Calculated values (PBE, VASP 6.6.1) of the defect formation energy and maximum gap near the Fermi level are tabulated for 9 point defects in crystals that contain silicon.

```
crystal,crystal structure,defect,defect formation energy (eV),max. gap near the Fermi level (eV)
Hf3Si3N8,R3,"Si vacancy, cell of 27 atoms",7.224,2.3
MgSiO3,R32,"O vacancy (next to 2 Mg and 2 Si), cell of 39 atoms",6.066,2.7
Si2GeN4,Imma,"N vacancy (next to 2 Ge and 2 Si), cell of 27 atoms",3.620,0.9
SiC,P3m1,"C vacancy (site 5 of 5), cell of 39 atoms",3.463,0.8
SiGeSn2O8,Pmmm,"O vacancy (next to 1 Si), cell of 23 atoms",3.095,1.5
Y2Si2O7,C2/m,"O interstitial, cell of 34 atoms",1.495,4.2
GeSiC2,R3m,"Si-on-C antisite (site 2 of 2), cell of 28 atoms",1.171,0.4
Si5Ge,P3m1,"Li interstitial, cell of 25 atoms",0.341,0.6
SiGe,Pmma,"Li interstitial, cell of 33 atoms",0.260,0.2
```

The defect formation energy and the maximum gap near the Fermi level tend to increase together. An exception is the N vacancy in Si2GeN4: its defect formation energy is higher than that of the O interstitial in Y2Si2O7 (3.620 eV against 1.495 eV), yet its maximum gap near the Fermi level is smaller (0.9 eV against 4.2 eV). The 3 crystals that contain oxygen have a mean maximum gap near the Fermi level of 2.8 eV, the others one of 0.9 eV. The O interstitial in Y2Si2O7 has the largest maximum gap near the Fermi level (4.2 eV) and the Li interstitial in SiGe the smallest maximum gap near the Fermi level (0.2 eV).

Neutral defects are assumed throughout. The energies are referred to exchange of atoms with the pure elements.